I ran MS2 calculations in GPAW for 12 single layers, and the table collects the resulting band gap and mean nearest-neighbour distance.

| crystal | band gap (eV) | mean nearest-neighbour distance (Å) |
|---|---|---|
| BN | 4.9 | 1.442 |
| Ga2SeS | 2.6 | 2.409 |
| PtS2 | 2.1 | 2.386 |
| WMoS4 | 1.8 | 2.403 |
| HfSeS | 1.0 | 2.582 |
| InSbSe3 | 0.9 | 2.752 |
| PtTe2 | 0.7 | 2.662 |
| VSe2 | 0.5 | 2.490 |
| InGeBiTe4 | 0.2 | 2.927 |
| Ga2Te2Se | 0.0 | 2.659 |
| TiSeS | 0.0 | 2.464 |
| TaWTe4 | 0.0 | 2.721 |

Crystals with a larger band gap tend to have a smaller mean nearest-neighbour distance, though this is a tendency rather than a strict rule. An example that does not fit is InSbSe3 against TiSeS: 0.9 eV against 0.0 eV in band gap, but 2.752 Å against 2.464 Å in mean nearest-neighbour distance, so the mean nearest-neighbour distance of InSbSe3 is larger. If you take only the 4 crystals that contain tellurium, their mean band gap is 0.2 eV. For the others it is 1.7 eV.